Mean nearest-neighbour distance, minimum direct gap and formation energy of crystals of space group C2/m

We calculated the mean nearest-neighbour distance, minimum direct gap and formation energy of 15 crystals of space group C2/m with rVV10, using the unnamed plane-wave code. The results are listed below. Unlike the other columns, the mean atomic mass is fixed by the formula alone. The calculations do not tell us if every crystal here can be made. Some of them have not been made and exist only on paper.

```
crystal     mean nearest-neighbour distance (Å)  mean atomic mass (u)  minimum direct gap (eV)  formation energy (eV/atom)
AlBN2                                    1.5410                 16.45                     2.83                      -0.909
AlB2N3                                   1.5012                 15.10                     2.77                      -1.000
AlB3N4                                   1.5038                 14.43                     2.76                      -1.008
H4C9N2O                                  1.2106                  9.76                     1.47                      -0.109
Al2Se5                                   2.4524                 64.12                     1.40                      -0.573
SiP                                      2.2940                 29.53                     1.08                      -0.144
BSbN2                                    1.6259                 40.15                     0.80                       0.002
HfPtS4                                   2.4806                 83.64                     0.77                      -0.997
ZrPtS4                                   2.4873                 69.09                     0.69                      -0.988
GeSnBi4S8                                2.7804                 91.70                     0.58                      -0.489
Nb2Sn3S10                                2.5002                 57.50                     0.51                      -0.734
GeSnBi4Te8                               3.1099                146.29                     0.40                      -0.219
GeP                                      2.3927                 51.80                     0.40                      -0.016
SnBiSbTe4                                3.1418                137.12                     0.23                      -0.214
GeSnBi4Se8                               2.9110                118.50                     0.23                      -0.376
```

There is a tendency for the mean nearest-neighbour distance to be smaller when the minimum direct gap is larger. AlBN2 and H4C9N2O go against this tendency. AlBN2 has the larger minimum direct gap (2.83 eV against 1.47 eV), yet its mean nearest-neighbour distance is larger: 1.5410 Å against 1.2106 Å.